## Values of maximum zone-centre phonon frequency without LO shift, static permittivity, effective hole mass and minimum optical phonon frequency for a set of crystals of space group C2/m

Below are the maximum zone-centre phonon frequency without LO shift, static permittivity, effective hole mass and minimum optical phonon frequency of 8 crystals of space group C2/m, all calculated with PBEsol in VASP.

\begin{tabular}{lrrrr}
\hline
crystal & max. phonon at Γ, no LO shift (cm⁻¹) & static relative permittivity & hole mass (mₑ) & min. optical phonon at Γ (cm⁻¹) \\
\hline
YAl2GaN4 & 702 & 65.41 & 0.445 & 117 \\
Sc2Al2InN5 & 698 & 38.94 & 0.597 & 161 \\
YAlInN3 & 627 & 38.82 & 0.600 & 107 \\
SiGe3O8 & 844 & 13.25 & 1.269 & 168 \\
Mg5ZnO6 & 628 & 11.78 & 1.652 & 139 \\
MgTiO3 & 839 & 25.34 & 2.155 & 130 \\
NaN3 & 2250 & 4.98 & 2.292 & 122 \\
MgV2O6 & 1009 & 11.54 & 3.436 & 93 \\
\hline
\end{tabular}

On the whole, the static permittivity falls as the effective hole mass rises in this table. MgTiO3 and SiGe3O8 go the other way. The effective hole mass is 2.155 mₑ for MgTiO3 and 1.269 mₑ for SiGe3O8, so larger for MgTiO3, but the static permittivity of MgTiO3 is higher, 25.34 against 13.25. The highest static permittivity belongs to YAl2GaN4 (65.41), while NaN3 has the lowest (4.98).